Surface energy and mean nearest-neighbour distance of films with (11-20) faces

This table covers 9 films with (11-20) faces. For each, the surface energy and mean nearest-neighbour distance were computed with Stillinger-Weber. LAMMPS was used.

| crystal | crystal structure | film | surface energy (J/m²) | mean nearest-neighbour distance (Å) |
|---|---|---|---|---|
| GaN(11-20) | wurtzite | 8.0 Å | 2.416 | 1.954 |
| CdZnS2(11-20) | R3m | 8.0 Å | 1.013 | 2.386 |
| Zn3Se2S(11-20) | P3m1 | 8.0 Å | 1.005 | 2.403 |
| Zn2CdSe3(11-20) | P3m1 | 8.1 Å | 0.861 | 2.477 |
| CdS(11-20) | wurtzite | 8.2 Å | 0.919 | 2.527 |
| ZnCdTeSe(11-20) | R3m | 8.6 Å | 0.748 | 2.547 |
| Cd2SeS(11-20) | R3m | 8.6 Å | 0.837 | 2.549 |
| HgSe(11-20) | wurtzite | 6.6 Å | 0.532 | 2.634 |
| ZnCdTe2(11-20) | P3m1 | 6.6 Å | 0.633 | 2.681 |

At the top of the range in surface energy stands GaN(11-20), with 2.416 J/m². At the bottom stands HgSe(11-20), with 0.532 J/m². Crystals with a larger mean nearest-neighbour distance mostly have a lower surface energy. This is a tendency, not a strict rule. One exception is CdS(11-20) compared with Zn2CdSe3(11-20): CdS(11-20) has the larger mean nearest-neighbour distance of the two (2.527 Å against 2.477 Å), yet its surface energy is higher (0.919 J/m² against 0.861 J/m²). A mean surface energy of 0.835 J/m² is obtained for the 6 crystals that contain cadmium. The remaining crystals give 1.318 J/m².